Band gaps for a set of crystals that contain lead

We calculate the band gaps of 15 crystals that contain lead. We use LDA (VWN) and run the calculations in FLEUR. The table below shows the results. The geometries are those relaxed with PBE, not with the method used for the values. The mean atomic mass is not a calculated result. It follows from the formula alone. These calculations do not show whether all of these crystals can be made. Some of them exist only on paper.

| crystal | band gap (eV) | mean atomic mass (u) |
|---|---|---|
| Pb4SeS3 (Pm-3m) | 0.290 | 125 |
| Cs2HgPbF6 (P4/mmm) | 0.449 | 79 |
| PbZrO3 (cubic perovskite) | 2.213 | 69 |
| CsPbBr3 (cubic perovskite) | 1.639 | 116 |
| ZrTiPb2O6 (Imm2) | 2.383 | 65 |
| LuGaPb (Imma) | 0.000 | 151 |
| PbSe (rock salt) | 0.327 | 143 |
| SnPb (I-4m2) | 0.000 | 163 |
| GePb (R-3m) | 0.000 | 140 |
| HfPbS3 (Pnma) | 1.332 | 96 |
| Ni3PtPb4 (R3m) | 0.000 | 150 |
| Zn2PbAsP (P4mm) | 0.000 | 89 |
| MgPb2F6 (P-3m1) | 4.378 | 61 |
| ZnPbS2 (P3m1) | 0.788 | 84 |
| SiPb (wurtzite) | 0.000 | 118 |

The table shows a trend. The mean atomic mass is usually lower in crystals whose band gap is larger. An exception is PbSe against Zn2PbAsP: PbSe has the larger band gap of the two (0.327 eV against 0.000 eV), yet its mean atomic mass of 143 u is higher than that of Zn2PbAsP (89 u). Another exception comes from CsPbBr3 and Cs2HgPbF6. The band gap of CsPbBr3 is 1.639 eV, and that of Cs2HgPbF6 is 0.449 eV. So CsPbBr3 has the larger band gap. Still, its mean atomic mass of 116 u is higher than the 79 u of Cs2HgPbF6.